Calculated with rev-vdW-DF2 in VASP, the band gap, lattice parameter c, maximum atomic spin moment and volume per atom of 17 crystals of space group R3 that contain chlorine are collected in the table below.

```
crystal,band gap (eV),c (Å),max. spin moment of an atom (μB),volume per atom (Å³)
LiAuMoCl6,0.0,17.260,1.655,22.414
CrNiBr3Cl3,0.0,17.425,2.753,23.235
CoSnCl6,0.0,17.340,2.460,23.988
CrAlCl6,1.9,17.227,2.819,21.957
CrNiCl6,0.0,16.886,2.698,21.072
CrRuBr3Cl3,0.0,17.481,2.826,23.783
CuAuReCl6,0.2,17.352,2.163,22.307
MnCrCl6,0.0,17.143,3.591,21.989
Cr2Br3Cl3,1.4,17.660,2.877,24.108
Cr2Cl3F3,1.4,15.366,2.838,17.388
MnSiCl6,1.6,16.976,4.384,22.741
CrFeBr3Cl3,0.4,17.666,3.703,24.569
CrRuCl6,0.0,16.970,2.776,21.514
CrCoBr3Cl3,0.9,17.452,2.804,22.951
NiSnCl6,1.3,17.375,1.420,23.707
FeRuCl6,0.0,16.765,3.644,21.713
AgAuReCl6,0.3,17.051,2.215,22.875
```

By and large, lattice parameter c increases along with volume per atom across these crystals. One exception: CoSnCl6 has the larger volume per atom (23.988 Å³ against 22.951 Å³ for CrCoBr3Cl3), yet its lattice parameter c (17.340 Å) is smaller than that of CrCoBr3Cl3 (17.452 Å). Another departure from the trend involves MnSiCl6 and CrAlCl6. Although the volume per atom of MnSiCl6 is larger (22.741 Å³ versus 21.957 Å³), its lattice parameter c of 16.976 Å is smaller than the value of 17.227 Å for CrAlCl6. Splitting the table, the 5 crystals that contain bromine average 23.729 Å³ in volume per atom, while the remaining ones average 21.972 Å³.

Some of these crystals exist only on paper, and calculations like these do not tell which ones can be made.